Calculated band gaps for crystals that contain tin

Using GPAW with TASK, band gaps were calculated for 11 crystals that contain tin. The table gives the results. The crystal structures were relaxed beforehand with r2SCAN. The column for mean atomic mass is taken from the formula of each crystal.

```
crystal                band gap (eV)  mean atomic mass (u)
Mg2GeSnO6 (R3)                 4.271                    34
SiGe2SnO8 (Pm)                 3.415                    35
Mg3ZnSn2O8 (R-3m)              2.744                    36
Cu2ZnSnS4 (I-4)                0.874                    55
Si2GeSn (Pmm2)                 0.649                    62
In2CdSnP4 (I-42m)              1.550                    73
Zn2Sn2SbAsP2 (P1)              0.980                    78
Be2GeSnSb4 (I-4)               0.542                    87
In2CdSnAs4 (I-42m)             0.475                    95
ZrPdSn (half-Heusler)          0.647                   105
SnPb5TeSe5 (P3m1)              1.123                   140
```

Broadly, where the mean atomic mass is higher, the band gap is smaller. Not every pair fits. SnPb5TeSe5 has 140 u for the mean atomic mass and Si2GeSn has 62 u, but the band gap of SnPb5TeSe5 (1.123 eV) is larger than that of Si2GeSn (0.649 eV).

Of all entries, Mg2GeSnO6 has the largest band gap (4.271 eV) and In2CdSnAs4 the smallest (0.475 eV). Splitting the table, the 3 crystals that contain oxygen give a mean band gap of 3.477 eV, and the remaining ones 0.855 eV.